## Computed elastic constant C11, lattice parameter a, elastic constant C44 and elastic constant C12 across crystals of the Cu3Au type

This table collects 17 crystals of the Cu3Au type. Their elastic constant C11, lattice parameter a, elastic constant C44 and elastic constant C12 were calculated with SevenNet 0.13.0 at the SevenNet-l3i5 level.

```
crystal  C11 (GPa)  a (Å)  C44 (GPa)  C12 (GPa)
ZrAl3          138  4.107         27       84.1
Sc3Tl           84  4.525         30       63.5
MnAg3          122  4.104         33       92.4
Ru3Sb          301  3.933         51      230.3
Fe3Pd          151  3.736         56      138.6
Fe3Pt          175  3.739         58      153.4
TiPd3          232  3.929         69      140.1
ZrNi3          260  3.747         69      160.9
TiCo3          164  3.602         74      130.2
Cu3Pd          187  3.716         80      133.9
VPd3           234  3.906         90      150.7
TiNi3          295  3.606         92      188.4
MnNi3          235  3.561        101      153.6
Ni3Si          280  3.497        104      174.2
FeNi3          266  3.538        119      161.7
Mn3Pt          320  3.672        127      233.4
CoNi3          322  3.514        146      198.5
```

Crystals with a higher elastic constant C44 tend to have a smaller lattice parameter a, though not in every case. The trend does not hold for VPd3 and Fe3Pd. VPd3 has a higher elastic constant C44 than Fe3Pd (90 GPa and 56 GPa). Its lattice parameter a of 3.906 Å is still larger than the 3.736 Å of Fe3Pd. The same happens with Mn3Pt and MnNi3. Although Mn3Pt has a higher elastic constant C44 than MnNi3 (127 GPa versus 101 GPa), its lattice parameter a of 3.672 Å is larger than that of MnNi3, which is 3.561 Å. If you sort by lattice parameter a, Sc3Tl comes out on top with 4.525 Å, while Ni3Si sits at the bottom with 3.497 Å.